Each row is one of 7 crystals of space group P6_3/mmc that contain nitrogen. The columns give the maximum zone-centre phonon frequency without LO shift, lattice parameter a and elastic constant C33. These are calculated values (PBEsol, the unnamed code).

```
crystal,"max. phonon at Γ, no LO shift (cm⁻¹)",a (Å),C33 (GPa)
TiMoN2,625.2,2.83,798
NbMoN2,624.5,2.88,809
Ti3GaN2,588.4,2.98,335
Ti3AlN2,586.7,2.97,340
Hf2InN,541.6,3.21,256
Zr2TiN,500.3,3.17,253
MgSc2N,483.2,3.20,151
```

NbMoN2 has the highest elastic constant C33 in the table, with 809 GPa. MgSc2N has the lowest elastic constant C33, with 151 GPa. Compare the elastic constant C33 and maximum zone-centre phonon frequency without LO shift columns. Mostly, where the elastic constant C33 is higher, the maximum zone-centre phonon frequency without LO shift is higher too. Take NbMoN2 and TiMoN2. The elastic constant C33 of NbMoN2 is higher (809 GPa vs. 798 GPa), but its maximum zone-centre phonon frequency without LO shift is lower (624.5 cm⁻¹ vs. 625.2 cm⁻¹). This goes against the trend.